Project table of crystals that contain aluminium with effective electron mass and band gap

Below are calculated effective electron mass and band gap for 10 crystals that contain aluminium. The method throughout is r2SCAN+D3(BJ), and the code is VASP 6.6.1. The atomic positions and cell shapes used here were obtained earlier with PBEsol. Keep in mind that the mean atomic mass is fixed by the formula and is not an output of the calculations.

\begin{tabular}{lrrrr}
\hline
crystal & structure & electron mass (mₑ) & mean atomic mass (u) & band gap (eV) \\
\hline
Al5GaSb2As4 & P3m1 & 0.11 & 62 & 0.56 \\
AlGa4Sb5 & I-4 & 0.04 & 91 & 0.77 \\
Al2In3SbAs4 & Cm & 0.06 & 82 & 0.81 \\
Al3InSb2As2 & Fmm2 & 0.14 & 74 & 0.90 \\
Al4In6SbAs8P & P1 & 0.07 & 77 & 0.94 \\
Al3Sb2As & I-4m2 & 0.20 & 67 & 1.33 \\
AlGa2InO6 & Cm & 0.27 & 38 & 2.47 \\
La3Al3N2O6 & Cm & 0.50 & 44 & 2.93 \\
Al6GaN7 & R3m & 0.38 & 24 & 3.42 \\
AlN & wurtzite & 0.31 & 20 & 4.80 \\
\hline
\end{tabular}

Of all the entries, La3Al3N2O6 has the largest effective electron mass, at 0.50 mₑ, and AlGa4Sb5 has the smallest, at 0.04 mₑ. The mean atomic mass and the effective electron mass mostly move in opposite directions here, with a few crystals out of step. For La3Al3N2O6 and AlN the rule breaks down. The mean atomic mass is 44 u for La3Al3N2O6 and 20 u for AlN, while the effective electron mass is 0.50 mₑ for La3Al3N2O6 and 0.31 mₑ for AlN, so the effective electron mass of La3Al3N2O6 is larger. The mean effective electron mass is 0.40 mₑ among the 3 crystals that contain nitrogen and 0.13 mₑ among the rest.

Not every crystal listed here need exist outside the calculation. Calculations of this kind do not show whether they can all be made, and some exist only on paper.